For 6 crystals of space group Pmn2_1, the table reports the band gaps as calculated with PBEsol+D3(BJ) in GPAW. The calculations use crystal structures relaxed beforehand with another method, PBE. The formula of each crystal fixes its mean atomic mass, so this column is not a calculated result.

```
crystal,band gap (eV),mean atomic mass (u)
In2TeSe,0.6,109
GeSnO4,0.6,43
GaInP2,0.7,62
MgZnO2,1.6,30
SnSiO4,1.7,35
CdSO4,3.0,35
```

The table shows a tendency for the band gap to be smaller when the mean atomic mass is higher. CdSO4 runs against this trend. Its mean atomic mass is higher than that of MgZnO2 (35 u against 30 u), yet its band gap is larger (3.0 eV against 1.6 eV).